### A table of crystals of four elements with their Debye temperature, bulk modulus and Young's modulus

The following table gives the calculated Debye temperature, bulk modulus and Young's modulus for each of 9 crystals of four elements. All values were obtained with MACE-MPA-0 in MACE.

```
crystal      structure  elastic Debye temperature (K)  bulk modulus (GPa)  Young's modulus (GPa)
AlGa2In2As5         Cm                         256.66                58.6                   67.3
HfTiWC             R3m                         285.83               161.4                  139.9
CaCdC2O6        P2_1/c                         398.64                75.5                   73.9
HfTaAlC          P-6m2                         399.44               161.4                  242.5
Ti3Nb2C2N3        Imm2                         759.33               279.8                  400.4
MgCdGe2As4         I-4                         232.14                54.8                   52.7
NiPd2PtGe4          Pm                         281.32               123.4                  118.5
KAg2PS4          I-42m                         208.82                33.4                   31.5
MgZnCd2Se4         I-4                         207.16                44.3                   44.4
```

The highest bulk modulus in the table belongs to Ti3Nb2C2N3 (279.8 GPa), the lowest to KAg2PS4 (33.4 GPa). On the whole, crystals with a higher Young's modulus also have a higher bulk modulus. The 4 crystals that contain carbon have a mean bulk modulus of 169.5 GPa, the others one of 62.9 GPa.